Here are the calculated volume per atom and maximum zone-centre phonon frequency without LO shift for 17 crystals of space group R3m, obtained with PET-OMAD-S in UPET.

```
crystal,volume per atom (Å³),"max. phonon at Γ, no LO shift (cm⁻¹)"
Li4Au2GePb,16.24,361
In4SbAs2P,29.00,303
TaNb2WB4,11.71,680
Mg5Te3Se2,30.33,307
Ta3Nb2C5,12.78,683
Si5Ge3Sn2,23.21,461
In5As2P2N,24.39,499
In5As2PN2,22.14,512
KLaAsCl,30.99,174
In5As3P2,27.08,319
Ta3GeSnC3,15.98,716
NaCSN,19.66,2049
CdSnAsP,26.76,284
TiMoCN,9.79,696
ZnCdAsCl,25.53,262
Ga8SbP5N2,18.67,595
Ga4BAs5,20.81,619
```

The volume per atom ranges from 9.79 Å³ for TiMoCN to 30.99 Å³ for KLaAsCl. As a tendency, a higher maximum zone-centre phonon frequency without LO shift goes with a smaller volume per atom. NaCSN and TaNb2WB4 go against this. The maximum zone-centre phonon frequency without LO shift of NaCSN is higher (2049 cm⁻¹ against 680 cm⁻¹), but its volume per atom is larger (19.66 Å³ against 11.71 Å³). For the 3 crystals that contain tantalum, the volume per atom averages 13.49 Å³. The remaining crystals average 23.19 Å³.